Listed below are 14 crystals of the CdI2 type with their volume per atom and density, as obtained from PBE calculations in VASP.

```
crystal	volume per atom (Å³)	density (g/cm³)
Al2C	12.36	2.96
WSi2	14.73	9.02
CaSi2	21.61	2.46
Ca2Se	33.20	2.65
Be2Se	13.97	3.84
MoSb2	22.58	8.32
InH2	14.16	4.57
Ge2Sb	23.04	6.42
Pb2H	22.55	10.20
WF2	13.59	9.04
CuF2	14.11	3.98
RhIr2	14.37	18.77
Mg2O	13.83	2.59
Be2Te	16.03	5.03
```

Al2C has the smallest volume per atom in the table, at 12.36 Å³. The largest volume per atom, 33.20 Å³, is found for Ca2Se. No clear relation between volume per atom and density is seen in this table. The density is obtained as mean atomic mass over volume per atom. For mass in u and volume in Å³, multiplication by 1.6605 converts the result to g/cm³. For InH2 and RhIr2, the volume per atom is 14.16 Å³ and 14.37 Å³ respectively, nearly the same, whereas the density is 4.57 g/cm³ and 18.77 g/cm³.

PBE tends to overestimate volumes slightly relative to measurement. The densities are then slightly underestimated.